I calculated the maximum zone-centre phonon frequency without LO shift, density and formation energy of 11 crystals of space group Pmm2 with PET-MAD-S 1.6, using UPET, and the table lists the results. The mean atomic mass in the table is not a result of the calculations. It follows directly from the formula.

| crystal | max. phonon at Γ, no LO shift (cm⁻¹) | density (g/cm³) | mean atomic mass (u) | formation energy (eV/atom) |
|---|---|---|---|---|
| MgGa2GeN4 | 774.6 | 5.213 | 36.55 | −0.6379 |
| Al2In4AsP5 | 424.4 | 4.234 | 61.92 | −0.4693 |
| TiTaCu6 | 266.0 | 9.874 | 76.26 | −0.0037 |
| Cd3SbP | 227.6 | 6.047 | 97.99 | −0.0297 |
| NbW3C2N2 | 647.2 | 13.732 | 87.06 | −0.4713 |
| AlIn3SbN3 | 583.4 | 6.212 | 66.90 | −0.0866 |
| Al3Ga3AsP5 | 452.2 | 3.462 | 43.33 | −0.6077 |
| NbMoCN | 664.4 | 8.286 | 53.72 | −0.6781 |
| KYPt2Sb2 | 214.1 | 8.736 | 126.95 | −0.7888 |
| SiGe7 | 380.0 | 4.940 | 67.06 | 0.0019 |
| Ag5Bi3Sb4 | 140.7 | 9.051 | 137.78 | 0.1806 |

I see a general tendency for the maximum zone-centre phonon frequency without LO shift to be lower in crystals whose mean atomic mass is higher. Compare NbW3C2N2 and Al2In4AsP5. Although the mean atomic mass of NbW3C2N2 (87.06 u) is higher than that of Al2In4AsP5 (61.92 u), the maximum zone-centre phonon frequency without LO shift of NbW3C2N2 (647.2 cm⁻¹) is higher than that of Al2In4AsP5 (424.4 cm⁻¹). No crystal here exceeds the maximum zone-centre phonon frequency without LO shift of MgGa2GeN4, which is 774.6 cm⁻¹, and none falls below that of Ag5Bi3Sb4, which is 140.7 cm⁻¹.